**Crystals that contain titanium: formation energy, density and volume per atom**

This page collects calculated formation energy, density and volume per atom for 10 crystals that contain titanium. The calculations were carried out in VASP at the BEEF-vdW level.

```
crystal	formation energy (eV/atom)	density (g/cm³)	volume per atom (Å³)
TiW2CN2 (Cm)	-0.68	12.4	10.203
Ti2TaPd3Ge3 (Amm2)	-0.51	9.4	16.057
Ti3Co2Cu (P4/mmm)	-0.25	6.6	13.659
TiMo2Si6 (C222)	-0.48	5.5	13.665
TiWSi4 (F222)	-0.40	6.9	13.789
TiNiO3 (R-3)	-2.14	4.9	10.390
HfTiGe2O8 (I-4)	-2.42	6.7	10.262
Ti3CN2 (Immm)	-1.43	5.2	9.809
TiAlAgTe4 (I-4)	-0.37	4.8	34.266
TiPt2Mo5 (P-4m2)	-0.20	12.0	15.851
```

For TiPt2Mo5, a formation energy of -0.20 eV/atom is calculated, which is the highest in the table. The lowest formation energy is that of HfTiGe2O8, -2.42 eV/atom. When the crystals are compared by volume per atom, those with the larger values are mostly found to have a higher formation energy too. An exception is found for Ti2TaPd3Ge3 and Ti3Co2Cu: the volume per atom of Ti2TaPd3Ge3 is larger (16.057 Å³ against 13.659 Å³), yet its formation energy is lower (-0.51 eV/atom against -0.25 eV/atom). The tendency is also broken by TiNiO3 and TiW2CN2. With 10.390 Å³, the volume per atom of TiNiO3 is larger than the 10.203 Å³ of TiW2CN2, whereas its formation energy of -2.14 eV/atom is lower than the -0.68 eV/atom of TiW2CN2. TiW2CN2 and HfTiGe2O8 have nearly the same volume per atom (10.203 Å³ and 10.262 Å³) but clearly different formation energy values (-0.68 eV/atom and -2.42 eV/atom).